### Table of density, formation energy and mean nearest-neighbour distance for crystals that contain gallium

This table contains 9 crystals that contain gallium. Their density, formation energy and mean nearest-neighbour distance were not taken from experiment but calculated with r2SCAN in the unnamed code. The mean atomic mass listed in the table follows from the formula of each crystal rather than from the computed results.

| crystal | density (g/cm³) | formation energy (eV/atom) | mean atomic mass (u) | mean nearest-neighbour distance (Å) |
|---|---|---|---|---|
| GaMoO4 (Cmmm) | 6.1 | −2.04 | 38 | 1.9324 |
| Ti2GaP3 (P-6m2) | 4.4 | −0.73 | 43 | 2.5038 |
| AlGa3Hg2Se4 (Cm) | 5.7 | −0.56 | 95 | 2.7015 |
| Ga2InN3 (P3m1) | 6.4 | −0.39 | 49 | 1.9829 |
| GaAuSe2 (I-42d) | 7.2 | −0.38 | 106 | 2.4785 |
| Ga7Sb3As4 (R3m) | 5.4 | −0.32 | 82 | 2.5025 |
| GaIn4Bi3As2 (I-4m2) | 6.6 | −0.14 | 131 | 2.7501 |
| Ga6Sb2As3P (P3m1) | 6.3 | −0.02 | 76 | 2.6375 |
| Al4GaIn3 (Pm) | 5.3 | 0.16 | 65 | 2.8467 |

- Crystals with a larger mean nearest-neighbour distance tend to have a higher formation energy as well.
- An exception to this tendency is AlGa3Hg2Se4: its mean nearest-neighbour distance is larger than that of Ga7Sb3As4 (2.7015 Å against 2.5025 Å), yet its formation energy is lower (−0.56 eV/atom against −0.32 eV/atom).
- The formation energy ranges from −2.04 eV/atom for GaMoO4 to 0.16 eV/atom for Al4GaIn3.